The table lists the Poisson's ratio, density, mean nearest-neighbour distance and formation energy of 11 crystals of space group P3m1, calculated with PET-OMat-S+D3(BJ) in UPET 0.3.1.

| crystal | Poisson's ratio | density (g/cm³) | mean nearest-neighbour distance (Å) | formation energy (eV/atom) |
|---|---|---|---|---|
| Hg3Te2Se | 0.362 | 7.782 | 2.7560 | -0.098 |
| CdZnS2 | 0.351 | 4.518 | 2.3837 | -0.747 |
| In2SbP | 0.318 | 5.253 | 2.6340 | -0.048 |
| ScGaInN3 | 0.287 | 6.731 | 2.2116 | -0.686 |
| GaIn3Te4 | 0.275 | 5.692 | 2.7629 | -0.282 |
| Ga2InP3 | 0.273 | 4.380 | 2.3835 | -0.301 |
| Ga4TeSe3 | 0.252 | 5.178 | 2.4908 | -0.476 |
| W2Mo2Te3Se5 | 0.243 | 8.606 | 2.5823 | -0.434 |
| ZrHfS4 | 0.240 | 5.029 | 2.5470 | -1.684 |
| TiPBr | 0.234 | 4.225 | 2.4859 | -0.896 |
| Zr4Se3S5 | 0.220 | 4.630 | 2.6004 | -1.546 |

A higher Poisson's ratio generally goes with a higher formation energy, although not in every case. The tendency does not hold for CdZnS2 and Ga2InP3. Although CdZnS2 has a higher Poisson's ratio, 0.351 compared with 0.273, its formation energy of -0.747 eV/atom is lower than the -0.301 eV/atom of Ga2InP3.

W2Mo2Te3Se5 and ZrHfS4 match closely in Poisson's ratio (0.243, 0.240) but not in formation energy (-0.434 eV/atom, -1.684 eV/atom). Hg3Te2Se shows the highest Poisson's ratio, 0.362. At the other end, Zr4Se3S5 has the lowest Poisson's ratio, 0.220.